**A table of minimum direct gap, surface energy, mean nearest-neighbour distance and electron affinity for films that contain silicon**

We used the unnamed code with r2SCAN to calculate the minimum direct gap, surface energy, mean nearest-neighbour distance and electron affinity of 19 films that contain silicon, and the table summarizes what came out.

```
crystal          crystal structure    film  minimum direct gap (eV)  surface energy (J/m²)  mean nearest-neighbour distance (Å)  electron affinity (eV)
MgGa2SiN4(100)               I-42m   9.1 Å                    0.375                  3.505                                 1.82                    5.70
CdSiBi2(110)                 I-42d   9.2 Å                    0.413                  0.376                                 2.72                    4.21
LaSi(010)                     Pnma   4.0 Å                    0.569                  0.882                                 2.69                    2.21
Rb2SiI5Br(100)                I4mm  15.8 Å                    0.710                  0.093                                 2.86                    5.24
Cd2SiO4(010)                  Pbam   4.9 Å                    0.786                  1.488                                 1.90                    4.07
Si3Ge4C(11-20)                 R3m   3.7 Å                    0.952                  0.645                                 2.16                    4.30
SnGeSiC(11-20)                 R3m   3.8 Å                    1.173                  0.957                                 2.00                    4.04
HfSiC2(11-20)                  R3m   9.8 Å                    1.176                  1.520                                 1.93                    2.78
Si2Ge3C(100)                  Imm2   3.6 Å                    1.319                  0.904                                 1.99                    4.20
CdAg2SiS4(100)               I-42m  11.0 Å                    1.607                  0.715                                 2.25                    4.92
SnSiO4(010)                   Cmmm   9.8 Å                    2.089                  1.516                                 1.84                    5.23
MgSiN2(11-20)                 P3m1   7.7 Å                    2.134                  1.065                                 1.76                    2.79
HfSiO4(010)                   Cmmm   6.5 Å                    2.659                  1.149                                 1.82                    4.92
Lu2Si3N4O3(100)            P-42_1m   3.8 Å                    3.001                  1.950                                 1.76                    2.43
LaTaSiGeO8(100)              I-4m2  10.4 Å                    3.107                  0.690                                 1.77                    4.10
CaLi2SiO4(100)               I-42m   5.0 Å                    4.016                  1.100                                 1.77                    2.82
LiSiNO(100)                 Pca2_1  13.1 Å                    4.298                  1.761                                 1.69                    2.00
Si2N2O(110)                 Cmc2_1  18.8 Å                    4.534                  2.031                                 1.65                    2.57
ZrSiO4(001)                 I4_1/a  13.1 Å                    4.658                  1.147                                 1.73                    3.17
```

At one end of the range sits ZrSiO4(001), whose minimum direct gap is 4.658 eV, and at the other end sits MgGa2SiN4(100), with 0.375 eV. There is a general tendency for the mean nearest-neighbour distance to be smaller where the minimum direct gap is larger. CdAg2SiS4(100) and MgGa2SiN4(100) run against this tendency. Although the minimum direct gap of CdAg2SiS4(100) is larger, 1.607 eV as against 0.375 eV, its mean nearest-neighbour distance (2.25 Å) is larger than that of MgGa2SiN4(100) (1.82 Å). Taken as a group, the 9 crystals that contain oxygen average 3.239 eV in minimum direct gap, against 1.043 eV for all other entries.